### Films that contain tin: density of states near the Fermi level and work function

For 7 films that contain tin, the density of states near the Fermi level and work function were computed with LDA, using CP2K. The results are given in the table. The crystal structures had been relaxed with r2SCAN before these calculations.

| crystal | crystal structure | film | DOS within 0.2 eV of the Fermi level (states/eV per atom) | work function (eV) |
|---|---|---|---|---|
| SiSn2Pb(010) | P2_1/m | 4.4 Å | 0.4 | 4.380 |
| Cu3Sn(0001) | P6_3/mmc | 4.2 Å | 0.5 | 4.761 |
| NiAg2Sn(100) | P4/nmm | 8.4 Å | 0.5 | 4.741 |
| Ni3Ag2Sn2(010) | Cm | 10.0 Å | 0.7 | 4.772 |
| CuAgSn(001) | I4/mmm | 6.3 Å | 0.2 | 4.455 |
| Cu2SnTe3(100) | Imm2 | 8.6 Å | 0.6 | 5.192 |
| Si3Ge3Sn2C2(11-20) | R3m | 7.5 Å | 0.3 | 4.522 |

Cu2SnTe3(100) has the largest work function in the table (5.192 eV), and SiSn2Pb(010) the smallest (4.380 eV). The work function and the density of states near the Fermi level tend to go together in this table: a larger work function usually comes with a higher density of states near the Fermi level. The trend does not hold for CuAgSn(001) and SiSn2Pb(010). The work function is 4.455 eV for CuAgSn(001) and 4.380 eV for SiSn2Pb(010), while the density of states near the Fermi level is 0.2 states/eV per atom and 0.4 states/eV per atom respectively, so the density of states near the Fermi level of CuAgSn(001) is lower.